We calculate the band gap and effective hole mass of 11 crystals that contain titanium with SCAN, running VASP, and collect the results in this table. We take the crystal structures from relaxations carried out with PBEsol. Unlike the other columns, the mean atomic mass follows from the formula rather than from the calculations.

\begin{tabular}{lrrrr}
\hline
crystal & structure & band gap (eV) & hole mass (mₑ) & mean atomic mass (u) \\
\hline
HfTiPb2O6 & I4mm & 2.6 & 0.5 & 73.7 \\
ZrTiPb2O6 & I4mm & 2.6 & 0.5 & 64.9 \\
ZrTiPb2O6 & P4/mmm & 2.1 & 0.5 & 64.9 \\
Ba3Hf2TiO9 & P-3m1 & 3.1 & 1.2 & 64.1 \\
Hf2TiO6 & P-3m1 & 2.2 & 0.7 & 55.6 \\
Ba3HfTi2O9 & P-3m1 & 2.6 & 1.2 & 55.3 \\
KTiBiO4 & P4/nmm & 2.6 & 1.0 & 51.4 \\
BaSrZrTiO6 & Pmmm & 2.7 & 1.3 & 46.0 \\
BaCaTi2O6 & P4mm & 2.2 & 1.4 & 36.9 \\
TiGe2O6 & C2 & 4.5 & 3.8 & 32.1 \\
TiMnO3 & R-3 & 1.7 & 2.6 & 30.2 \\
\hline
\end{tabular}

For the 3 crystals that contain lead, the effective hole mass averages 0.5 mₑ, compared with 1.6 mₑ for the rest. The data show a tendency for the mean atomic mass to fall as the effective hole mass rises, so crystals with a larger effective hole mass mostly show a lower mean atomic mass. The tendency does not hold for Ba3Hf2TiO9 and KTiBiO4. Although Ba3Hf2TiO9 has a larger effective hole mass (1.2 mₑ, against 1.0 mₑ for KTiBiO4), its mean atomic mass of 64.1 u is higher than the 51.4 u of KTiBiO4.